**Crystals that contain niobium: mean nearest-neighbour distance, formation energy, density of states near the Fermi level and density**

Below are 14 crystals that contain niobium. For each, the table gives mean nearest-neighbour distance, formation energy, density of states near the Fermi level and density as calculated with rev-vdW-DF2 in CP2K.

```
crystal     structure  mean nearest-neighbour distance (Å)  formation energy (eV/atom)  DOS within 0.2 eV of the Fermi level (states/eV per atom)  density (g/cm³)
NbSnS4           P2/m                                2.515                      -0.763                                                        0.4             4.27
NbVWSi6          Fmm2                                2.610                      -0.311                                                        0.3             6.60
NbWS4              Pm                                2.426                      -1.167                                                        0.4             6.10
NbS2        CdI2 type                                2.490                      -1.176                                                        0.6             4.52
NbWTeS3          P3m1                                2.514                      -0.832                                                        0.5             6.74
HfTiNb2N4        P2/m                                2.171                      -1.662                                                        0.4             9.16
HfTiNb2Si4       Pmmm                                2.618                      -0.390                                                        0.5             6.77
TiNbN2       I4_1/amd                                2.130                      -1.594                                                        0.5             6.86
NbPt2          I4/mmm                                2.758                      -0.702                                                        0.5            16.39
NbGe2AsTe5       P3m1                                2.839                      -0.141                                                        0.5             6.26
TaNbW2           Cmm2                                2.745                      -0.035                                                        0.7            15.81
TiNbSi4          F222                                2.553                      -0.500                                                        0.3             4.82
Ta2NbCN2         Amm2                                2.103                      -1.119                                                        0.2            11.84
Ti3Nb          I4/mmm                                2.783                       0.077                                                        1.7             5.69
```

The highest formation energy is that of Ti3Nb, at 0.077 eV/atom. The lowest formation energy is that of HfTiNb2N4, at -1.662 eV/atom. A higher formation energy mostly goes with a larger mean nearest-neighbour distance in this table. Compare NbVWSi6 with NbPt2. NbVWSi6 has the higher formation energy (-0.311 eV/atom against -0.702 eV/atom), but its mean nearest-neighbour distance is smaller (2.610 Å against 2.758 Å). The mean formation energy is -1.458 eV/atom over the 3 crystals that contain nitrogen. Over the others it is -0.540 eV/atom.